Calculations with SevenNet-l3i5 in SevenNet gave the volume per atom, maximum zone-centre phonon frequency without LO shift and minimum optical phonon frequency of 10 crystals that contain cerium. The table below shows the results.

```
crystal	structure	volume per atom (Å³)	max. phonon at Γ, no LO shift (cm⁻¹)	min. optical phonon at Γ (cm⁻¹)
CeB6	Pm-3m	9.954	1365.13	151
CeAl2PbO6	R32	11.076	701.53	-104
Ce2AlRuO6	P4/mmm	11.668	680.25	-151
CeNO4	I4_1/amd	11.988	756.22	92
Ce3ZrO8	C2/m	13.025	563.96	38
Ce2LuYO6	P3m1	14.453	461.23	58
SrCePdO4	I4mm	14.777	644.62	-138
Ba2CeNbO6	P4/mmm	16.259	587.12	-113
LaCeTa2S2	P4mm	23.964	225.42	23
LaCeTa2Te2	P4mm	29.616	179.27	28
```

- No clear link between the minimum optical phonon frequency and the volume per atom appears in these data.
- Among these crystals, the minimum optical phonon frequency is highest for CeB6 and lowest for Ce2AlRuO6. The values are 151 cm⁻¹ and -151 cm⁻¹.
- The table holds 7 crystals that contain oxygen. The mean minimum optical phonon frequency is -45 cm⁻¹ for these and 67 cm⁻¹ for the rest.

An imaginary phonon frequency appears in the table as a negative value. Where one occurs, the structure is not stable in its present form.